## A table of change in volume per atom and distance to the site's neighbours for point defects in crystals that contain tantalum

We calculated the change in volume per atom and distance to the site's neighbours for 10 point defects in crystals that contain tantalum and collected the results in the table below. The method was MACE-MPA-0, and the program was MACE.

| crystal | crystal structure | defect | change in volume (%) | mean distance to neighbours (Å) |
|---|---|---|---|---|
| Ti7TaSi8 | Pmmm | Mg-doped, cell of 32 atoms | -0.369 | 2.7632 |
| TaNbCo3Ru3 | P-4m2 | 16.7% Ir | 0.187 | 2.7062 |
| TaNbAsP | Imm2 | 20% Ti | -0.295 | 2.5487 |
| MgTa2O6 | P4_2/mnm | P-doped, cell of 36 atoms | 3.701 | 2.3461 |
| TaVBe2B2 | P-6m2 | Mn-doped, cell of 24 atoms | -0.860 | 2.3309 |
| ZrTa4C5 | I4/m | N-doped, cell of 30 atoms | -0.202 | 2.2855 |
| TiTaC | Imma | 25% Sc | 1.833 | 2.2437 |
| TaC | rock salt | Mo-doped, cell of 32 atoms | -0.249 | 2.2373 |
| Ta2VC3 | Immm | Mo-doped, cell of 30 atoms | -0.308 | 2.2046 |
| Ta2O5 | Pmmn | 25% Hf | 2.635 | 2.0747 |

Sorting the crystals by change in volume per atom did not put the distance to the site's neighbours in any clear order. The mean distance to the site's neighbours was 2.2428 Å for the 4 crystals that contain carbon and 2.4616 Å for all the others.